The table lists the phonon-limited hole mobility at 300 K, isotopically pure lattice thermal conductivity at 300 K and phonon-limited electron mobility at 300 K of 10 crystals that contain nitrogen, calculated with r2SCAN in VASP. Mobilities combine HSE06 bands (VASP) with GGA electron–phonon couplings (Quantum ESPRESSO).

| crystal | structure | hole mobility at 300 K (cm²/(V s)) | lattice thermal conductivity at 300 K, single isotopes (W/(m K)) | electron mobility at 300 K (cm²/(V s)) |
|---|---|---|---|---|
| AlN | wurtzite | 73 | 336.5 | 841.5 |
| GaN | zinc blende | 94 | 304.4 | 2088.6 |
| AlN | P4_2/mnm | 70 | 247.8 | 1079.5 |
| GaAlN2 | Pmn2_1 | 62 | 147.0 | 915.2 |
| GaAlN2 | Pmc2_1 | 40 | 146.3 | 964.3 |
| GaAl3N4 | P-43m | 31 | 134.2 | 473.7 |
| AlN | rock salt | 70 | 81.4 | 807.9 |
| Hf2N2O | I4/mmm | 75 | 27.9 | 182.3 |
| Ti2N2O | I4/mmm | 135 | 24.7 | 300.4 |
| MgHfN2 | R-3m | 101 | 20.3 | 280.8 |

Crystals with a higher phonon-limited electron mobility at 300 K mostly had a higher isotopically pure lattice thermal conductivity at 300 K as well. Against this tendency, the isotopically pure lattice thermal conductivity at 300 K of AlN (P4_2/mnm) (247.8 W/(m K)) was lower than that of AlN (wurtzite) (336.5 W/(m K)), even though its phonon-limited electron mobility at 300 K was higher (1079.5 cm²/(V s) against 841.5 cm²/(V s)). Of all entries, the isotopically pure lattice thermal conductivity at 300 K of AlN (wurtzite) was highest (336.5 W/(m K)), and that of MgHfN2 was lowest (20.3 W/(m K)).